## Exercise: Fermi velocity, degree of spin polarisation near the Fermi level and net spin moment per atom for crystals that contain manganese

The table holds calculated Fermi velocity, degree of spin polarisation near the Fermi level and net spin moment per atom for 14 crystals that contain manganese. The method was LAK, and the program was VASP. Structure relaxation was done earlier, with PBE.

```
crystal   structure  mean Fermi velocity (×10⁵ m/s)  degree of spin polarisation (%)  net moment per atom (μB)
MnCuTe2        R-3m                           8.137                             79.4                       1.0
MnCuSe2        R-3m                           6.705                             98.7                       1.0
Li2MnSn     Heusler                           6.656                             20.5                       1.2
MnRh2Ge     Heusler                           6.455                             85.7                       1.3
MnBi      NiAs type                           6.349                              1.7                       1.9
MnInNiAg       P4mm                           5.392                             17.8                       1.0
MnFeNiPt       Pmmm                           5.097                             37.3                       2.0
MnGaNiAg       P4mm                           4.442                             31.3                       0.9
MnFe2          Fmmm                           3.999                             55.4                       2.8
MnAlNiAg       P4mm                           3.984                             37.0                       0.9
MnCoPd2        Pmmm                           3.973                             63.1                       1.7
MnFe2Co         R3m                           3.800                             47.0                       2.6
MnGeN2         P3m1                           2.813                             34.3                       1.1
MnCoO2         R-3m                           0.778                            100.0                       0.5
```

The Fermi velocity and the degree of spin polarisation near the Fermi level show no clear relation in this table. MnCuSe2 and Li2MnSn have nearly the same Fermi velocity, 6.705 ×10⁵ m/s and 6.656 ×10⁵ m/s. Their degree of spin polarisation near the Fermi level differs clearly: 98.7 % against 20.5 %.